Calculated volume per atom, elastic constant C13 and shear modulus of crystals of space group R3m

SevenNet calculations at the SevenNet-0 level were carried out for 7 crystals of space group R3m, and the resulting volume per atom, elastic constant C13 and shear modulus are tabulated below.

| crystal | volume per atom (Å³) | C13 (GPa) | shear modulus (GPa) |
|---|---|---|---|
| AlB4N5 | 6.8 | 156 | 184.37 |
| Zn3CdHgS5 | 22.7 | 40 | 20.67 |
| GaIn6P7 | 25.6 | 36 | 29.18 |
| GaIn6As7 | 28.8 | 28 | 17.71 |
| GaIn6N7 | 15.5 | 70 | 50.66 |
| NaGdSeS | 25.1 | 22 | 20.61 |
| Si3Ge | 21.1 | 52 | 39.56 |

The highest shear modulus in the table is found for AlB4N5 (184.37 GPa), the lowest for GaIn6As7 (17.71 GPa). The elastic constant C13 is mostly higher where the shear modulus is higher. Against this trend, the elastic constant C13 of GaIn6P7 (36 GPa) is lower than that of Zn3CdHgS5 (40 GPa), even though the shear modulus of GaIn6P7 (29.18 GPa) is higher than that of Zn3CdHgS5 (20.67 GPa). The series GaIn6N7 50.66 GPa, GaIn6P7 29.18 GPa, GaIn6As7 17.71 GPa differs only in one element, taken successively further down its group. The shear modulus decreases at every step.